Table of band gap, electron affinity and ionisation energy for films with (11-20) faces that contain sulfur

Below are 13 films with (11-20) faces that contain sulfur. Their band gap, electron affinity and ionisation energy come from calculations with r2SCAN in VASP 6.6.1. The structures used here come from an earlier relaxation with PBEsol.

```
crystal	crystal structure	film	band gap (eV)	electron affinity (eV)	ionisation energy (eV)
Sn2TeS(11-20)	R-3m	8.5 Å	0.80	3.814	4.61
GeSn2Te2S(11-20)	P3m1	8.4 Å	0.78	3.951	4.73
Ge3TeSeS(11-20)	P3m1	9.9 Å	0.62	4.136	4.75
Ge4SnTe4S(11-20)	R3m	6.3 Å	0.54	4.240	4.78
Pb5SeS4(11-20)	R-3m	8.4 Å	1.52	3.266	4.78
ScInSeS(11-20)	–	7 Å, Se at the surface	1.29	3.615	4.90
ScInS2(11-20)	–	7 Å, S at the surface	1.11	3.984	5.10
Hg2SeS(11-20)	P3m1	8.5 Å	1.15	4.595	5.75
CdHgSeS(11-20)	R3m	8.5 Å	1.35	4.501	5.85
Mg3TeSeS(11-20)	P3m1	6.4 Å	2.92	2.942	5.86
LiGaS2(11-20)	P3m1	15.2 Å	1.86	4.204	6.07
Zn4TeS3(11-20)	P3m1	3.9 Å	3.40	2.762	6.16
Zn3Cd2SeS4(11-20)	R3m	4.0 Å	2.76	3.443	6.21
```

There is a trend in the table. Crystals with a larger band gap tend to have a higher ionisation energy. Sn2TeS(11-20) does not fit the trend when compared with Ge4SnTe4S(11-20). It has the larger band gap of the two (0.80 eV and 0.54 eV). However, its ionisation energy is lower (4.61 eV and 4.78 eV).

One more exception is Pb5SeS4(11-20) compared with Hg2SeS(11-20). Its band gap is larger, 1.52 eV against 1.15 eV. Its ionisation energy is lower, 4.78 eV against 5.75 eV. Taking only the 3 crystals that contain tin, the mean ionisation energy is 4.71 eV. Taking all the others, it is 5.54 eV.